# Maximum gap near the Fermi level and substitution energy of cadmium-doped crystals

The table lists the maximum gap near the Fermi level and substitution energy of 11 cadmium-doped crystals, as calculated with rVV10 in the unnamed plane-wave code.

```
crystal,crystal structure,defect,max. gap near the Fermi level (eV),substitution energy (eV)
MoO3,P2_1/m,"Cd-doped, cell of 32 atoms",1.08,10.266
SnS2,CdI2 type,"Cd-doped, cell of 27 atoms",0.78,1.578
GaS,R-3m,"Cd-doped, cell of 28 atoms",0.78,1.050
Al2GaTe3,C2/m,"Cd-doped, cell of 36 atoms",0.73,0.736
As2S3,P2_1/c,"Cd-doped, cell of 40 atoms",1.14,0.657
GeBi2Te4,R-3m,"Cd-doped, cell of 28 atoms",0.62,0.329
GeSe,Pnma,"Cd-doped, cell of 32 atoms",0.76,-0.013
GeSb4Te6S,P-3m1,"Cd-doped, cell of 48 atoms",0.32,-0.067
GeSb4Te7,P-3m1,"Cd-doped, cell of 48 atoms",0.27,-0.140
Ge2Sb4Te7Se,Cm,"Cd-doped, cell of 28 atoms",0.23,-0.197
GeSb2Te2Se2,R3m,"Cd-doped, cell of 28 atoms",0.22,-0.427
```

In general, the maximum gap near the Fermi level is larger where the substitution energy is higher. Cd-doped SnS2 and Cd-doped As2S3 go against this. Although the substitution energy of Cd-doped SnS2 (1.578 eV) is higher than that of Cd-doped As2S3 (0.657 eV), a smaller maximum gap near the Fermi level is obtained for Cd-doped SnS2: 0.78 eV against 1.14 eV.